## Mean nearest-neighbour distance, band gap and maximum zone-centre phonon frequency without LO shift across crystals that contain sulfur

Take 16 crystals that contain sulfur. Their mean nearest-neighbour distance, band gap and maximum zone-centre phonon frequency without LO shift were worked out with PBEsol in VASP, and that is what the table shows.

```
crystal    structure  mean nearest-neighbour distance (Å)  band gap (eV)  max. phonon at Γ, no LO shift (cm⁻¹)
Pb2Se3S         Fmm2                                 2.58          0.000                                 355.0
PbSnS2        P4/nmm                                 2.86          0.000                                 208.2
HgS        rock salt                                 2.73          0.000                                 146.9
CsS2          I4/mmm                                 2.42          0.000                                 594.7
ZnHg2S3         P3m1                                 2.43          0.000                                 318.1
KMnAuS2        I-4m2                                 2.69          0.145                                 264.2
Ag2PbS2        P-3m1                                 2.67          0.162                                 249.3
TlAgS           Pnma                                 2.69          0.263                                 276.9
ZnS        NiAs type                                 2.52          0.273                                 292.9
ZrHfS4        P4/nbm                                 2.49          0.708                                 385.1
CsReS4      I4_1/amd                                 2.39          0.904                                 510.2
Mg2HgSe2S      I-4m2                                 2.53          1.025                                 317.6
LaAlS3          R-3c                                 2.47          1.335                                 384.6
BeCdSeS         Pmm2                                 2.27          1.497                                 512.6
Y2S3           P-3m1                                 2.70          1.603                                 308.7
Ca3SeS2        P-3m1                                 2.85          1.930                                 305.8
```

Of all the crystals here, the maximum zone-centre phonon frequency without LO shift is highest for CsS2 (594.7 cm⁻¹) and lowest for HgS (146.9 cm⁻¹). If you sort by mean nearest-neighbour distance, the maximum zone-centre phonon frequencies without LO shift tend to drop as you go, so a larger mean nearest-neighbour distance mostly goes with a lower maximum zone-centre phonon frequency without LO shift.

The tendency does not hold for every pair. Ca3SeS2 has the larger mean nearest-neighbour distance (2.85 Å against 2.67 Å for Ag2PbS2), yet its maximum zone-centre phonon frequency without LO shift of 305.8 cm⁻¹ is higher than that of Ag2PbS2, at 249.3 cm⁻¹. Likewise, if you compare Pb2Se3S with ZnS, you find that the mean nearest-neighbour distance of Pb2Se3S is larger, at 2.58 Å versus 2.52 Å, but the maximum zone-centre phonon frequency without LO shift of Pb2Se3S (355.0 cm⁻¹) is higher than that of ZnS (292.9 cm⁻¹).